### Films with (100) faces that contain selenium: surface energy and electron affinity

Listed here are 11 films with (100) faces that contain selenium with their surface energy and electron affinity. The values come from calculations with PBEsol, run in the unnamed plane-wave code.

```
crystal           crystal structure    film  surface energy (J/m²)  electron affinity (eV)
Sr5TeSe4(100)                  I4/m   9.9 Å                    0.5                    2.43
Ba2HfSe4(100)                I4/mmm   7.7 Å                    0.5                    3.47
MgSn2Pb2Se5(100)               Imm2   8.3 Å                    0.3                    3.63
SnPb2Se3(100)                  Immm   8.5 Å                    0.3                    3.71
Pb7Se2S5(100)                  C2/m   8.2 Å                    0.4                    3.72
CeYAg2Se4(100)                 C2/m  12.3 Å                    0.2                    3.78
CdSn4Se5(100)                  I4/m  14.0 Å                    0.4                    4.02
InAgSe2(100)                 P4/nmm   7.9 Å                    0.4                    4.53
PbSe2(100)                   I4/mcm  12.8 Å                    0.4                    4.62
Cd2SeS(100)                  P4/nmm   8.0 Å                    0.4                    4.63
Sc2SeS2(100)                  I-4m2  11.3 Å                    0.5                    5.68
```

In this set the electron affinity is largest for Sc2SeS2(100) (5.68 eV) and smallest for Sr5TeSe4(100) (2.43 eV). Across these crystals, electron affinities and surface energies vary without evident connection. Similar electron affinity does not imply similar surface energy: Pb7Se2S5(100) (3.72 eV, 0.4 J/m²) and CeYAg2Se4(100) (3.78 eV, 0.2 J/m²) show this.